This table gives 8 crystals that contain tantalum with their densities of states near the Fermi level, calculated in Quantum ESPRESSO with PBEsol. Mean atomic mass is taken from the formula alone.

```
crystal                    DOS within 0.2 eV of the Fermi level (states/eV per atom)  mean atomic mass (u)
Ti2TaNbN4 (R3m)                                                                0.425                  53.2
ScTaC2 (P6_3/mmc)                                                              0.143                  62.5
HfTiTaNbN4 (P2/m)                                                              0.378                  69.5
TaRuN2 (P6_3/mmc)                                                              0.730                  77.5
TaPbO3 (cubic perovskite)                                                      0.431                  87.2
Hf4TaC2N3 (R-3m)                                                               0.283                  96.1
TiTa (I4_1/amd)                                                                1.712                 114.4
TaAl2W3Mo2 (C2)                                                                0.300                 122.3
```

Sorting by mean atomic mass gives no clear trend in density of states near the Fermi level. Density of states near the Fermi level is highest for TiTa (1.712 states/eV per atom) and lowest for ScTaC2 (0.143 states/eV per atom). Density of states near the Fermi level averages 0.838 states/eV per atom over the 3 crystals that contain titanium and 0.377 states/eV per atom over the remaining ones.